Calculations with RPBE in the unnamed code gave volume per atom, formation energy and density of states near the Fermi level for 7 crystals that contain copper. The table collects the results. Unlike the other columns, the mean atomic mass follows directly from the formula.

| crystal | structure | mean atomic mass (u) | volume per atom (Å³) | formation energy (eV/atom) | DOS within 0.2 eV of the Fermi level (states/eV per atom) |
|---|---|---|---|---|---|
| CuAg2Mo2 | I4mm | 94 | 16.0 | 0.418 | 0.80 |
| Ni2CuIr3 | P3m1 | 126 | 13.5 | 0.092 | 1.33 |
| Al2CuMo2 | I4mm | 62 | 14.9 | -0.032 | 0.67 |
| CoCuSbP | P3m1 | 69 | 16.5 | -0.046 | 0.55 |
| CuRh2Mo2 | I4mm | 92 | 14.6 | -0.052 | 0.82 |
| CuPt2Mo2 | I4mm | 129 | 15.0 | -0.163 | 0.61 |
| TiAlCu2 | P4/mmm | 50 | 14.5 | -0.180 | 0.90 |

The table shows a tendency. As the density of states near the Fermi level grows, the volume per atom mostly falls. The tendency fails for CuAg2Mo2 and Al2CuMo2. The density of states near the Fermi level is 0.80 states/eV per atom for CuAg2Mo2 and 0.67 states/eV per atom for Al2CuMo2. The volume per atom is 16.0 Å³ for CuAg2Mo2 and 14.9 Å³ for Al2CuMo2, so that of CuAg2Mo2 is larger. Of the crystals in the table, Ni2CuIr3 has the highest density of states near the Fermi level, at 1.33 states/eV per atom. The lowest density of states near the Fermi level belongs to CoCuSbP, at 0.55 states/eV per atom.